# Calculated values: volume per atom and density of crystals that contain indium

The table lists the volume per atom and density of 9 crystals that contain indium, calculated with vdW-DF-cx in Quantum ESPRESSO. The column for mean atomic mass reflects only the formula of each crystal, not any calculated property.

| crystal | structure | volume per atom (Å³) | mean atomic mass (u) | density (g/cm³) |
|---|---|---|---|---|
| Cs2GaInSe4 | I-42m | 31.03 | 96 | 5.125 |
| La3InN | Pm-3m | 26.20 | 109 | 6.916 |
| Nb2InC | P6_3/mmc | 15.53 | 78 | 8.359 |
| GaInTl2Se4 | I-42m | 26.31 | 114 | 7.173 |
| GaInAs2 | P-4m2 | 25.52 | 84 | 5.440 |
| InCd2Ag | F-43m | 20.88 | 112 | 8.898 |
| Li2InAg | F-43m | 17.37 | 59 | 5.653 |
| In2SeS | R3m | 27.46 | 85 | 5.149 |
| La2In8Ir | P4/mmm | 24.56 | 126 | 8.534 |

Of all entries, the largest volume per atom belongs to Cs2GaInSe4 (31.03 Å³) and the smallest volume per atom to Nb2InC (15.53 Å³). Crystals with a higher density generally have a smaller volume per atom.

Take GaInTl2Se4 and GaInAs2. The density of GaInTl2Se4 is higher, 7.173 g/cm³ against 5.440 g/cm³, but its volume per atom, 26.31 Å³, is larger than that of GaInAs2, 25.52 Å³. GaInTl2Se4 is denser than GaInAs2 despite occupying more volume per atom. Its atoms are heavier on average, with a mean atomic mass of 114 u compared with 84 u, and this accounts for the difference. The mean volume per atom is 28.27 Å³ for the 3 crystals that contain selenium and 21.68 Å³ for all other crystals in the table.